### Crystals of three elements: elastic constant C44, elastic constant C13, minimum optical phonon frequency and transverse speed of sound

The table lists the elastic constant C44, elastic constant C13, minimum optical phonon frequency and transverse speed of sound of 15 crystals of three elements, calculated with PBEsol in the unnamed plane-wave code.

| crystal | structure | C44 (GPa) | C13 (GPa) | min. optical phonon at Γ (cm⁻¹) | transverse speed of sound (km/s) |
|---|---|---|---|---|---|
| MgHg4Se5 | I-4m2 | 21.28 | 44.91 | 19.26 | 1.405 |
| Cd6SeS5 | P-62m | 7.22 | 58.16 | 54.97 | 1.573 |
| CsCd4P3 | R-3m | 20.90 | 23.74 | 37.13 | 2.043 |
| HfGeN2 | R3m | 87.84 | 146.27 | 129.46 | 2.320 |
| Ba3Lu2O6 | I4/mmm | 38.56 | 61.53 | 50.52 | 2.360 |
| Ti2TaBi | P4/mmm | 74.04 | 81.99 | 102.09 | 2.500 |
| Zr2Hf2C | P4/mmm | 65.79 | 97.64 | 96.52 | 2.557 |
| TiTaGe | P-62m | 110.59 | 141.79 | 87.34 | 2.899 |
| Ta2Al5Ag | P4/mmm | 81.03 | 87.09 | 27.49 | 3.093 |
| HfW2C3 | P-3m1 | 234.98 | 251.02 | 73.44 | 3.563 |
| ZnGeN2 | R3m | 70.44 | 84.34 | 120.10 | 3.640 |
| TaCrN | P4/nmm | 137.48 | 151.39 | 107.79 | 3.859 |
| Al5AsP4 | I-4 | 57.79 | 63.88 | 134.12 | 4.093 |
| Sc3AlN4 | R-3m | 149.50 | 98.08 | 151.57 | 6.037 |
| Ti4CN3 | P4/mmm | 185.04 | 124.20 | 202.49 | 6.207 |

Of the crystals in the table, Ti4CN3 has the highest transverse speed of sound at 6.207 km/s, and MgHg4Se5 has the lowest, at 1.405 km/s. On the whole, the transverse speed of sound and the minimum optical phonon frequency rise together: where the transverse speed of sound is higher, the minimum optical phonon frequency is mostly higher too. The trend does not hold everywhere. Compared with HfGeN2, HfW2C3 has a higher transverse speed of sound (3.563 km/s against 2.320 km/s), but its minimum optical phonon frequency is lower (73.44 cm⁻¹ against 129.46 cm⁻¹). A mean transverse speed of sound of 4.413 km/s is found for the 5 crystals that contain nitrogen, against 2.609 km/s for all other entries.